The table summarizes PBEsol results from VASP for the minimum direct gap, ionisation energy and mean nearest-neighbour distance of 12 films with (11-20) faces that contain sulfur.

```
crystal            crystal structure                   film  minimum direct gap (eV)  ionisation energy (eV)  mean nearest-neighbour distance (Å)
Sr2SO(11-20)                    R-3m                  5.9 Å                    1.563                   3.881                                2.561
SnPbSeS(11-20)                   R3m                  8.4 Å                    1.006                   4.488                                2.695
ScInSO(11-20)                      –  7 Å, O at the surface                    1.571                   4.513                                2.175
GeSnTeS(11-20)                   R3m                  4.1 Å                    1.296                   4.849                                2.558
Sn2SeS(11-20)                   R-3m                  4.1 Å                    1.459                   4.862                                2.652
BaHfS3(11-20)                   P3m1                  6.7 Å                    2.011                   5.423                                2.512
InAgS2(11-20)                   P3m1                  6.1 Å                    1.181                   5.475                                2.425
CdHgTeS(11-20)                  P3m1                  6.6 Å                    1.353                   5.576                                2.552
Li2In2S3O(11-20)                   –  8 Å, O at the surface                    2.413                   5.811                                2.202
MgCd3Se3S(11-20)                 R3m                  8.5 Å                    1.704                   5.923                                2.528
Mg2Cd2HgS5(11-20)                R3m                  4.1 Å                    2.228                   6.011                                2.408
MgS(11-20)                  wurtzite                 10.1 Å                    3.378                   6.474                                2.399
```

Broadly, crystals with a larger mean nearest-neighbour distance tend to have a smaller minimum direct gap. Not every crystal follows this pattern. Compare Sr2SO(11-20) and InAgS2(11-20), whose mean nearest-neighbour distance values are 2.561 Å and 2.425 Å, respectively. Although the mean nearest-neighbour distance of Sr2SO(11-20) is larger, its minimum direct gap (1.563 eV) is larger than that of InAgS2(11-20) (1.181 eV). Compare Mg2Cd2HgS5(11-20) (mean nearest-neighbour distance 2.408 Å, minimum direct gap 2.228 eV) with MgS(11-20) (mean nearest-neighbour distance 2.399 Å, minimum direct gap 3.378 eV): nearly equal in mean nearest-neighbour distance, yet clearly apart in minimum direct gap. Of all entries, MgS(11-20) shows the largest minimum direct gap, 3.378 eV, and SnPbSeS(11-20) the smallest, 1.006 eV.